Using UPET 0.3.1 at the PET-MAD-S 1.6 level, we obtained the maximum zone-centre phonon frequency without LO shift, elastic constant C33 and Poisson's ratio of 6 crystals that contain selenium, as listed below.

| crystal | max. phonon at Γ, no LO shift (cm⁻¹) | C33 (GPa) | Poisson's ratio |
|---|---|---|---|
| Mg3Zn3Te5Se (P3m1) | 309 | 81.05 | 0.3112 |
| ZnSnSe2 (R-3m) | 162 | 100.61 | 0.3385 |
| K6NbVSe8 (R3) | 381 | 29.10 | 0.3675 |
| SnPb2TeSe2 (I4/mmm) | 109 | 107.66 | 0.3612 |
| Cd6Te5Se (P-3m1) | 132 | 83.29 | 0.2865 |
| GaAuTeSe (P3m1) | 259 | 91.06 | 0.4294 |

The elastic constant C33 ranges from 29.10 GPa for K6NbVSe8 to 107.66 GPa for SnPb2TeSe2. Crystals with a higher maximum zone-centre phonon frequency without LO shift tend to have a lower elastic constant C33. For ZnSnSe2 and Cd6Te5Se, the trend does not hold: the maximum zone-centre phonon frequency without LO shift is 162 cm⁻¹ for ZnSnSe2 and 132 cm⁻¹ for Cd6Te5Se, whereas the elastic constant C33 is 100.61 GPa and 83.29 GPa, respectively, so the elastic constant C33 of ZnSnSe2 is higher.